Table of Fermi velocity and density of states near the Fermi level for crystals of three elements

Calculations with LDA (VWN) in FLEUR MaX-R8.1 gave the Fermi velocity and density of states near the Fermi level of 8 crystals of three elements. The table shows the results. The crystal structures had been relaxed with LDA before these calculations. The mean atomic mass is set by the formula of each crystal. The calculations do not affect it.

| crystal | mean Fermi velocity (×10⁵ m/s) | mean atomic mass (u) | DOS within 0.2 eV of the Fermi level (states/eV per atom) |
|---|---|---|---|
| NbNiSi (half-Heusler) | 3.225 | 59.89 | 0.90 |
| MnCdTe2 (P-3m1) | 3.608 | 105.64 | 0.69 |
| NiIrSi2 (P4mm) | 4.368 | 76.77 | 0.40 |
| NbAlRu2 (P4/mmm) | 4.516 | 80.51 | 0.31 |
| NbCrN2 (R-3m) | 5.127 | 43.23 | 0.50 |
| CdSnTe2 (R-3m) | 6.917 | 121.58 | 0.28 |
| Li2AuPd (Heusler) | 10.862 | 79.32 | 0.22 |
| AgAuSb2 (Cmmm) | 12.083 | 137.09 | 0.39 |

In most cases, a higher Fermi velocity comes with a lower density of states near the Fermi level. AgAuSb2 and CdSnTe2 go against this trend. AgAuSb2 has the higher Fermi velocity of the two, 12.083 ×10⁵ m/s against 6.917 ×10⁵ m/s. Yet its density of states near the Fermi level is higher: 0.39 states/eV per atom against 0.28 states/eV per atom. NbNiSi has the highest density of states near the Fermi level in the table, 0.90 states/eV per atom. Li2AuPd has the lowest, 0.22 states/eV per atom.